**Table of distance to the site's neighbours and substitution energy: point defects in crystals that contain tungsten**

I computed the distance to the site's neighbours and substitution energy for 10 point defects in crystals that contain tungsten with SevenNet-l3i5, using SevenNet 0.13.0, and collect the results in the following table.

```
crystal   crystal structure                             defect  mean distance to neighbours (Å)  substitution energy (eV)
WSiC2                  P3m1         Ta-doped, cell of 32 atoms                             2.10                      -0.7
Ti3WSi8                Amm2         Al-doped, cell of 48 atoms                             2.65                       0.1
W3Si4Ge2               C2/m         Al-doped, cell of 27 atoms                             2.68                      -0.2
W3Mo2                I4/mmm         Ti-doped, cell of 25 atoms                             2.75                      -0.2
WMoSi4             I4_1/amd         Pb-doped, cell of 24 atoms                             2.81                       6.0
Ta2WMoN4              P-6m2         Hf-doped, cell of 32 atoms                             2.24                      -3.1
Al10WMo                P312         Si-doped, cell of 36 atoms                             2.79                       0.3
VAl2Fe4W             P4/mmm         Zn-doped, cell of 32 atoms                             2.59                       0.8
WSe2                      –  Mo-doped, sheet, cell of 36 atoms                             2.55                      -0.3
WTe2                      –   I-doped, sheet, cell of 36 atoms                             2.82                       0.0
```

Crystals with a larger distance to the site's neighbours mostly have a higher substitution energy as well. The tendency does not hold for Ti-doped W3Mo2 and Zn-doped VAl2Fe4W: although the distance to the site's neighbours of Ti-doped W3Mo2 (2.75 Å) is larger than that of Zn-doped VAl2Fe4W (2.59 Å), the substitution energy of Ti-doped W3Mo2 (-0.2 eV) is lower than that of Zn-doped VAl2Fe4W (0.8 eV). I find the highest substitution energy for Pb-doped WMoSi4 (6.0 eV) and the lowest for Hf-doped Ta2WMoN4 (-3.1 eV). The defect energies are for neutral defects, with atoms exchanged with the pure elements.